The table lists 17 films that contain arsenic with their band gap, ionisation energy and electron affinity. All values were calculated with PBE+D3(BJ) in CP2K 2026.2. The geometries were not relaxed with the same method. They had been relaxed with PBE in advance.

| crystal | crystal structure | film | band gap (eV) | ionisation energy (eV) | electron affinity (eV) |
|---|---|---|---|---|---|
| GaInSbAs(11-20) | R3m | 8.8 Å | 0.744 | 4.65 | 3.909 |
| In2BAs3(11-20) | P3m1 | 8.1 Å | 0.622 | 4.73 | 4.111 |
| Ga2In3As5(010) | Cm | 8.5 Å | 0.922 | 4.81 | 3.889 |
| Al3In2Sb4As(11-20) | R3m | 8.9 Å | 0.871 | 4.83 | 3.954 |
| Tl2AsP(110) | – | 9 Å, P at the surface | 0.352 | 4.92 | 4.569 |
| AlIn2As3(11-20) | P3m1 | 6.4 Å | 0.543 | 4.99 | 4.444 |
| GaIn2SbAs2(11-20) | P3m1 | 4.4 Å | 1.294 | 5.00 | 3.706 |
| Al3Ga2SbAs4(11-20) | R3m | 6.2 Å | 0.276 | 5.02 | 4.741 |
| GaInAs2(11-20) | P3m1 | 6.3 Å | 0.905 | 5.11 | 4.201 |
| InAs(11-20) | wurtzite | 6.5 Å | 1.087 | 5.11 | 4.027 |
| BAs(110) | zinc blende | 10.2 Å | 0.507 | 5.14 | 4.636 |
| Al3SbAsP(010) | Imm2 | 4.1 Å | 1.398 | 5.15 | 3.751 |
| Al2Ga2InAs5(010) | Cm | 4.1 Å | 1.728 | 5.35 | 3.626 |
| Al2InAs2P(100) | Imm2 | 6.1 Å | 0.455 | 5.36 | 4.906 |
| Al2GaAsN2(100) | P2_1 | 15.5 Å | 1.638 | 5.38 | 3.741 |
| Al2AsP(11-20) | R3m | 6.0 Å | 0.324 | 5.54 | 5.214 |
| Al4GaAs5(11-20) | R3m | 4.1 Å | 1.880 | 5.64 | 3.762 |

Crystals with a larger electron affinity tend to have a smaller band gap. The rule is not strict. Compare Al4GaAs5(11-20) and GaIn2SbAs2(11-20). The electron affinity of Al4GaAs5(11-20) is larger, at 3.762 eV against 3.706 eV. Yet its band gap is larger: 1.880 eV against 1.294 eV.

The same holds for GaInAs2(11-20) and GaInSbAs(11-20). The electron affinity of GaInAs2(11-20) is 4.201 eV, and that of GaInSbAs(11-20) is 3.909 eV. Thus GaInAs2(11-20) has the larger electron affinity. Its band gap of 0.905 eV is nevertheless larger than the 0.744 eV of GaInSbAs(11-20). Of the crystals listed, 8 contain gallium. Their mean band gap is 1.173 eV. The mean for the remainder is 0.684 eV. At the top of the range lies Al4GaAs5(11-20), with a band gap of 1.880 eV. At the bottom lies Al3Ga2SbAs4(11-20), with 0.276 eV.